**Calculated volume per atom and minimum direct gap of crystals of four elements**

This table covers 14 crystals of four elements. Their volume per atom and minimum direct gap were obtained from calculations with PBE+U in SIESTA. The mean atomic mass is given by the composition alone and requires no calculation of the crystal.

```
crystal     structure  volume per atom (Å³)  mean atomic mass (u)  minimum direct gap (eV)
Sr2ZrHfO6        I4/m                 14.12                  54.1                    3.803
Sr2TiPbO6        I4/m                 14.00                  52.6                    1.190
Sr2HfSnO6        I4/m                 13.98                  56.8                    3.622
ZrTi2Pb3O9       Cmm2                 13.77                  63.5                    2.829
HfTiPb2O6         R3m                 13.69                  73.7                    2.716
K2TaNbO6          R3m                 13.18                  44.8                    2.070
TaVCdO6           P-1                 13.11                  48.9                    2.554
BaTi2PbO6        Pmm2                 13.09                  53.6                    2.327
K2TaNbO6        Fm-3m                 13.02                  44.8                    1.670
SrTi2PbO6        Pmm2                 12.59                  48.7                    2.293
K2TaVO6         Fm-3m                 12.12                  40.6                    0.760
ScCuW2O8           P2                 11.87                  50.3                    1.365
ZrHf2TiO8       P-42m                 11.07                  52.0                    3.538
AlGaCu2O4        C2/m                 10.95                  36.0                    1.658
```

The volume per atom is largest for Sr2ZrHfO6, with 14.12 Å³, and smallest for AlGaCu2O4, with 10.95 Å³. In most pairs of crystals, the one whose volume per atom is larger also has the higher mean atomic mass. Take K2TaNbO6 (R3m) and ZrHf2TiO8. The volume per atom of K2TaNbO6 (R3m) is larger, 13.18 Å³ against 11.07 Å³, but its mean atomic mass, 44.8 u, is lower than that of ZrHf2TiO8, 52.0 u. Sr2ZrHfO6 is a further exception when compared with HfTiPb2O6. Its volume per atom is larger, 14.12 Å³ versus 13.69 Å³, but its mean atomic mass is lower, 54.1 u versus 73.7 u. A mean volume per atom of 13.67 Å³ applies to the 4 crystals that contain strontium, while the rest average 12.59 Å³. The volume per atom hardly distinguishes ZrHf2TiO8 from AlGaCu2O4, at 11.07 Å³ and 10.95 Å³, whereas the mean atomic mass differs clearly: 52.0 u against 36.0 u.